# Films that contain manganese: calculated work function, density of states near the Fermi level and net spin moment per atom

Calculations with PBEsol in VASP provide the work function, density of states near the Fermi level and net spin moment per atom of the 10 films that contain manganese compiled below. Geometries were taken from a prior relaxation with PBE.

```
crystal       crystal structure    film  work function (eV)  DOS within 0.2 eV of the Fermi level (states/eV per atom)  net moment per atom (μB)
MnO2(100)                rutile   8.9 Å                 6.9                                                        0.3                     1.000
Mn2ZnAl(110)             P4/mmm   7.7 Å                 4.5                                                        0.9                     1.455
MnP(001)                   Pnma  11.7 Å                 5.0                                                        0.6                     0.843
Mn2Al5(100)              P4/mbm   4.4 Å                 4.2                                                        0.8                     0.759
MnFeCo2(010)               Immm   8.1 Å                 4.8                                                        1.0                     2.373
Mn2As(001)               P4/nmm  19.0 Å                 3.6                                                        0.9                     1.711
MnAl2Ni(110)             P4/mmm   7.9 Å                 4.7                                                        0.5                     0.679
Mn3Sn(0001)            P6_3/mmc   8.6 Å                 4.5                                                        1.1                     1.754
MnSi(001)                 P2_13   6.8 Å                 4.3                                                        0.6                     0.864
MnAl2Cu(110)             P4/mmm   6.0 Å                 4.6                                                        0.5                     0.708
```

The net spin moment per atom ranges from 0.679 μB for MnAl2Ni(110) to 2.373 μB for MnFeCo2(010). A higher density of states near the Fermi level generally goes with a larger net spin moment per atom in this set. Comparing Mn2Al5(100) with MnO2(100) gives a counterexample. The density of states near the Fermi level of Mn2Al5(100) (0.8 states/eV per atom) exceeds that of MnO2(100) (0.3 states/eV per atom), while the net spin moment per atom of Mn2Al5(100) (0.759 μB) is smaller than that of MnO2(100) (1.000 μB).